This table collects PBEsol results for the surface energy, mean nearest-neighbour distance and band gap of 12 films with (100) faces that contain tellurium. I performed the calculations with VASP.

```
crystal          crystal structure   film  surface energy (J/m²)  mean nearest-neighbour distance (Å)  band gap (eV)
LaTe2(100)                    Pma2  6.8 Å                    0.8                               3.1366           0.00
Te(100)                       Cmmm  4.5 Å                    0.5                               2.9384           0.00
Zn3TeSeS(100)                 Imm2  8.1 Å                    0.4                               2.3771           1.54
Zn5TeSe2S2(100)               Imm2  4.0 Å                    0.3                               2.3165           1.86
Mg2HgTe2Se(100)               Imm2  9.0 Å                    0.3                               2.6684           1.49
MgZn2Te2Se(100)               Imm2  4.3 Å                    0.3                               2.4917           2.43
Zn2TeSe(100)                Pmn2_1  4.1 Å                    0.3                               2.4189           2.74
Hg5TeSe4(100)                I-4m2  6.6 Å                    0.2                               2.6349           0.54
LiBiTeSe(100)               Pmn2_1  4.5 Å                    0.2                               2.7511           1.22
Te8S(100)                       C2  3.7 Å                    0.2                               2.6745           1.01
HgTe(100)              zinc blende  4.6 Å                    0.1                               2.7458           1.30
Hg5Te4S(100)                  Imm2  4.5 Å                    0.1                               2.6448           1.30
```

The mean nearest-neighbour distance ranges from 2.3165 Å for Zn5TeSe2S2(100) to 3.1366 Å for LaTe2(100). Crystals with a larger mean nearest-neighbour distance tend to have a smaller band gap. An exception: HgTe(100) has a larger mean nearest-neighbour distance than Hg5TeSe4(100) (2.7458 Å against 2.6349 Å), yet its band gap of 1.30 eV is larger than the 0.54 eV of Hg5TeSe4(100).